For this table we calculated the distance to the site's neighbours and change in volume per atom of 7 point defects in crystals that contain vanadium, using PBE as implemented in VASP 6.6.1.

```
crystal    crystal structure                      defect  mean distance to neighbours (Å)  change in volume (%)
TaNb2V3N6              P-6m2                     5.56% C                             2.21                 0.279
V6FeNi                  Pm-3  Cr-doped, cell of 32 atoms                             2.61                 0.541
Nb3VC2N2               P-6m2                    16.7% Bi                             2.81                15.217
NbVN2                  P-6m2                    11.1% Zr                             2.26                 0.779
VN                 NiAs type  Al-doped, cell of 36 atoms                             2.04                 0.381
VInCd2As4                I-4  Tl-doped, cell of 32 atoms                             2.77                 0.692
TaVC                    P3m1  Cl-doped, cell of 27 atoms                             2.31                 2.678
```

As a rule of thumb for this set, the larger the distance to the site's neighbours, the larger the change in volume per atom, with some exceptions. One exception is Cr-doped V6FeNi. Its distance to the site's neighbours is larger than that of NbVN2 with 11.1% Zr (2.61 Å against 2.26 Å), yet its change in volume per atom is smaller (0.541 % against 0.779 %). If you sort by distance to the site's neighbours, Nb3VC2N2 with 16.7% Bi comes out on top with 2.81 Å, while Al-doped VN sits at the bottom with 2.04 Å.